Below are 14 crystals of four elements. Their electron–phonon coupling constant and elastic constant C33 were calculated with PBEsol. The program was the unnamed code. Unlike the other values, the mean atomic mass is fixed by the formula.

```
crystal            electron–phonon coupling λ  C33 (GPa)  mean atomic mass (u)
Hf2WCN2 (P3m1)                           0.64     766.14                 96.81
Ta2Nb2CN (P3m1)                          0.44     458.46                 95.62
BaAuSi2Ge (I4mm)                         0.38     127.21                 92.62
Zr2HfTaN4 (P-6m2)                        0.45     568.45                 74.74
Hf2TiC2N (P-3m1)                         0.28     513.47                 73.81
HfVMoC2 (R3m)                            0.32     454.69                 69.88
TiAlWC (P-6m2)                           0.48     321.04                 67.67
HfNb2CN2 (P-3m1)                         1.63     474.36                 67.39
Al5RhWMo (P4/mmm)                        0.72     246.77                 64.70
NbAlMoC (P-6m2)                          0.35     321.04                 56.96
Ti2TaC2N (P-3m1)                         0.54     548.08                 52.45
TaNbSi2C4 (P3m1)                         0.96     397.88                 47.26
NbVCS (R3m)                              0.38     339.30                 46.98
Ti2NbCN2 (I4/mmm)                        0.58     685.76                 38.11
```

The elastic constant C33 ranges from 127.21 GPa for BaAuSi2Ge to 766.14 GPa for Hf2WCN2. Sort the crystals by electron–phonon coupling constant. The elastic constant C33 then follows no clear trend. The mean elastic constant C33 is 573.53 GPa for the 7 crystals that contain nitrogen. It is 315.42 GPa for the others.